### Band gap, lattice parameter a and density of crystals of space group Imma that contain zinc

We calculated the band gap, lattice parameter a and density of 9 crystals of space group Imma that contain zinc with PBE, using VASP, and list them in the table. Unlike the other columns, the mean atomic mass is not calculated but taken from the chemical formula.

| crystal | band gap (eV) | a (Å) | mean atomic mass (u) | density (g/cm³) |
|---|---|---|---|---|
| MgZnSiO4 | 2.959 | 5.7577 | 25.97 | 4.4 |
| MgZnGeO4 | 1.837 | 5.9084 | 32.33 | 5.1 |
| ZnSiH6 | 1.349 | 6.3567 | 12.44 | 1.7 |
| MgZnSnO4 | 0.849 | 6.1514 | 38.91 | 5.5 |
| YZnPb | 0.000 | 5.4665 | 120.50 | 8.2 |
| BaZn2 | 0.000 | 4.5622 | 89.36 | 5.2 |
| YZnSn | 0.000 | 5.5069 | 91.00 | 6.7 |
| ZrVZn | 0.000 | 4.8802 | 69.18 | 6.8 |
| TiZnH6 | 0.000 | 5.8698 | 14.91 | 2.7 |

The lattice parameter a ranges from 4.5622 Å for BaZn2 up to 6.3567 Å for ZnSiH6. On the whole, the mean atomic mass is lower where the lattice parameter a is larger, although the rule is not strict. One exception is MgZnSnO4, which has a larger lattice parameter a than MgZnSiO4 (6.1514 Å against 5.7577 Å) but a higher mean atomic mass (38.91 u against 25.97 u). Going down the group in the series MgZnSiO4 5.7577 Å, MgZnGeO4 5.9084 Å, MgZnSnO4 6.1514 Å, the lattice parameter a increases steadily.